# Densities of states near the Fermi level calculated for crystals that contain gallium

Calculated values of the densities of states near the Fermi level are reported for 8 crystals that contain gallium. Elk 10.4.9 was used throughout, with PBEsol as the method. The structures used here were obtained from a preceding relaxation with r2SCAN. The values of the mean atomic mass follow from the formula of each crystal and are not computed quantities.

| crystal | structure | DOS within 0.2 eV of the Fermi level (states/eV per atom) | mean atomic mass (u) |
|---|---|---|---|
| MgGaAu | P-62m | 0.29 | 97 |
| ScGa2 | P6/mmm | 0.40 | 61 |
| Ga2Pb | CdI2 type | 0.43 | 116 |
| GaAs | NiAs type | 0.43 | 72 |
| Y3GaO | Pm-3m | 0.55 | 70 |
| TiGa2 | I4/mmm | 0.65 | 62 |
| YGaPt | P-62m | 0.69 | 118 |
| Ga2Mo3 | P4/mbm | 0.76 | 85 |

Within this set, the mean atomic mass and the density of states near the Fermi level appear to be unrelated. For ScGa2 and TiGa2, the mean atomic mass is practically identical, at 61 u and 62 u, whereas the density of states near the Fermi level differs markedly, at 0.40 states/eV per atom and 0.65 states/eV per atom.